PBEsol calculations in VASP 6.6.1 supplied the volume per atom and effective hole mass of the 13 crystals of space group Pm in the following table.

\begin{tabular}{lrr}
\hline
crystal & volume per atom (Å³) & hole mass (mₑ) \\
\hline
La2In2N3F3 & 15.901 & 2.6 \\
Al3GaSb2AsP & 25.094 & 0.2 \\
Zn2CdHgSe2S2 & 23.673 & 0.1 \\
Zn2CdHgS4 & 22.058 & 0.3 \\
Mg7CdTe2Se2S4 & 26.088 & 0.5 \\
Al4PN3 & 12.489 & 0.4 \\
MgZn2HgS4 & 21.483 & 0.4 \\
Mg2Zn3Cd3O8 & 13.380 & 0.4 \\
Mg6TeSe3S2 & 25.922 & 0.5 \\
Al5InAs5P & 23.284 & 0.2 \\
MgZnSn2Se4 & 26.576 & 0.5 \\
ScAl2BN4 & 10.094 & 2.4 \\
Mg2Cd2TeSeS2 & 26.791 & 0.4 \\
\hline
\end{tabular}

The volume per atom ranges from 10.094 Å³ for ScAl2BN4 to 26.791 Å³ for Mg2Cd2TeSeS2. Ordering the crystals by volume per atom does not bring the effective hole mass into any recognisable order. A mean volume per atom of 12.828 Å³ is found for the 3 crystals that contain nitrogen, and of 23.435 Å³ for the rest.